Crystals of three elements: minimum direct gaps

This table collects 13 crystals of three elements together with their minimum direct gaps. The values come from calculations with SCAN, run in GPAW 26.7.0. Keep in mind that the structures were first relaxed with r2SCAN, and only then were the values calculated with another method. One column is different from the rest: the mean atomic mass follows from the formula and is not a calculated result.

| crystal | minimum direct gap (eV) | mean atomic mass (u) |
|---|---|---|
| Sc2H2C (I-4m2) | 1.8 | 21 |
| Ca2ZnO3 (P-6m2) | 2.2 | 32 |
| ZnHg3S4 (P-43m) | 0.3 | 99 |
| BaSnO3 (cubic perovskite) | 2.0 | 61 |
| KGe2Br5 (I4/mcm) | 2.4 | 73 |
| Rb2PtCl6 (Fm-3m) | 2.3 | 64 |
| Si2GeO6 (C2) | 5.7 | 25 |
| SnPbO3 (cubic perovskite) | 3.3 | 75 |
| ZrSi2C3 (P3m1) | 0.3 | 31 |
| HfGe3O8 (C2/m) | 2.6 | 44 |
| PbZrO3 (cubic perovskite) | 2.7 | 69 |
| WSnO5 (I4mm) | 2.8 | 55 |
| NbCu3Se4 (I-42m) | 0.5 | 75 |

We can split the table into two groups: 7 crystals that contain oxygen, with a mean minimum direct gap of 3.0 eV, and the rest, with a mean of 1.3 eV. If you compare the mean atomic mass with the minimum direct gap, no clear pattern shows up in this table.